**Volumes per atom of crystals that contain carbon**

Below are calculated values of volumes per atom for 8 crystals that contain carbon. The calculations used SevenNet-l3i5 in SevenNet. Unlike the other columns, the mean atomic mass follows directly from the formula.

\begin{tabular}{lrrr}
\hline
crystal & structure & volume per atom (Å³) & mean atomic mass (u) \\
\hline
SnCO4 & P4/nbm & 9.0 & 32.45 \\
Zr2CN & Pmmn & 12.8 & 52.12 \\
Zr2TaWC4 & C2/m & 11.9 & 74.41 \\
MoC & NiAs type & 10.5 & 53.98 \\
ScTaInC & P-6m2 & 16.8 & 88.18 \\
Ta2NbCN2 & Cm & 11.9 & 82.47 \\
Hf2CN & Pm & 12.1 & 95.75 \\
Ti3TaC4 & R-3m & 10.5 & 46.57 \\
\hline
\end{tabular}

The largest volume per atom here is 16.8 Å³, for ScTaInC. The smallest is 9.0 Å³, for SnCO4. A larger volume per atom usually goes with a higher mean atomic mass here. This is a tendency, not a strict rule. Zr2CN and Ta2NbCN2 do not fit the tendency. The volume per atom is 12.8 Å³ for Zr2CN and 11.9 Å³ for Ta2NbCN2. The mean atomic mass is 52.12 u for Zr2CN and 82.47 u for Ta2NbCN2, so the mean atomic mass of Zr2CN is lower.